The elastic constant C12 and elastic constant C44 listed here for 12 crystals of space group R-3m are calculated values. We obtained them with PET-MAD-S 1.6+D3(BJ) in UPET. No calculation went into the mean atomic mass. It is derived from the formula of each crystal.

```
crystal     C12 (GPa)  C44 (GPa)  mean atomic mass (u)
Sc2Al2InN5     132.20        150                    33
YSc2Al2N5      125.05        143                    30
V3Al3N8        125.14        122                    25
ZnGeN2         153.36         68                    42
NaYF4           47.30         33                    31
InP             44.98         25                    73
Sb2Se3          21.61         24                    96
Bi2Se3          21.10         20                   131
AgBiF4          62.36         19                    65
KLaBr4          18.03         12                    83
MgI2            12.63          6                    93
B4PN3           48.59          0                    15
```

Across the table, a higher elastic constant C12 tends to go with a higher elastic constant C44. Compare B4PN3 with Bi2Se3. Although B4PN3 has the higher elastic constant C12 (48.59 GPa, against 21.10 GPa), its elastic constant C44 of 0 GPa is lower than the 20 GPa of Bi2Se3. Compare AgBiF4 with InP as well: AgBiF4 has the higher elastic constant C12 of the two, 62.36 GPa against 44.98 GPa, and still its elastic constant C44, 19 GPa, is lower than the 25 GPa found for InP.